# Table of maximum atomic spin moment and density of states near the Fermi level for crystals that contain nitrogen

This table covers 7 crystals that contain nitrogen. For each crystal it gives maximum atomic spin moment and density of states near the Fermi level, as calculated with revPBE in SIESTA. These calculations start from structures relaxed with PBE.

```
crystal,structure,max. spin moment of an atom (μB),DOS within 0.2 eV of the Fermi level (states/eV per atom)
ZnCo3N,Pm-3m,1.027,0.9
Mn3ZnN,Pm-3m,1.557,0.9
ZnFe3N,Pm-3m,2.051,0.9
ZrHfCr2N4,P2/m,2.272,0.2
Fe3RhN,Pm-3m,2.698,0.8
Mn6Ni2CN,P4/mmm,2.720,0.6
Mn6Cd2CN,P4/mmm,3.190,0.6
```

The maximum atomic spin moment ranges from 1.027 μB for ZnCo3N to 3.190 μB for Mn6Cd2CN. Crystals with a larger maximum atomic spin moment mostly have a lower density of states near the Fermi level. The rule has exceptions. One exception is Mn6Ni2CN. Its maximum atomic spin moment of 2.720 μB exceeds the 2.272 μB of ZrHfCr2N4. Its density of states near the Fermi level, 0.6 states/eV per atom, is nevertheless higher than the 0.2 states/eV per atom of ZrHfCr2N4. The mean maximum atomic spin moment is 1.545 μB for crystals that contain zinc. There are 3 of them. The remaining crystals average 2.720 μB.

Not every crystal listed here is known to be makeable. Some exist only as calculated structures.